The table summarizes r2SCAN results from the unnamed code for the distance to the site's neighbours, change in volume per atom and density of states near the Fermi level of 9 point defects in crystals that contain sulfur.

| crystal | crystal structure | defect | mean distance to neighbours (Å) | change in volume (%) | DOS within 0.4 eV of the Fermi level (states/eV per atom) |
|---|---|---|---|---|---|
| Co2NiS4 | spinel | Sn-doped, cell of 28 atoms | 2.50 | 4.967 | 0.57 |
| V5S4 | I4/m | I-doped, cell of 27 atoms | 2.67 | 2.953 | 0.65 |
| Co2CuS4 | spinel | Ga-doped, cell of 28 atoms | 2.29 | 1.676 | 0.28 |
| Re3SnTe4S4 | R3m | Bi-doped, cell of 48 atoms | 2.91 | 0.593 | 0.41 |
| Nb4PC2S | P-6m2 | O-doped, +2.4% biaxial strain in the (0001) plane, cell of 32 atoms | 2.43 | 0.339 | 0.41 |
| TiS | NiAs type | P-doped, cell of 36 atoms | 2.47 | 0.330 | 0.62 |
| Ir3S8 | R-3 | As-doped, cell of 33 atoms | 2.41 | 0.030 | 0.21 |
| In2Ni3S2 | R-3m | Al-doped, cell of 28 atoms | 2.60 | −1.543 | 0.42 |
| Cu3SbS4 | I-42m | 6.25% N | 1.97 | −2.939 | 0.32 |

Of all entries, I-doped V5S4 shows the highest density of states near the Fermi level, 0.65 states/eV per atom, and As-doped Ir3S8 the lowest, 0.21 states/eV per atom. Broadly, crystals with a higher density of states near the Fermi level also tend to have a larger distance to the site's neighbours. P-doped TiS does not fit this tendency: its density of states near the Fermi level is higher than that of Bi-doped Re3SnTe4S4 (0.62 states/eV per atom against 0.41 states/eV per atom), yet its distance to the site's neighbours is smaller (2.47 Å against 2.91 Å).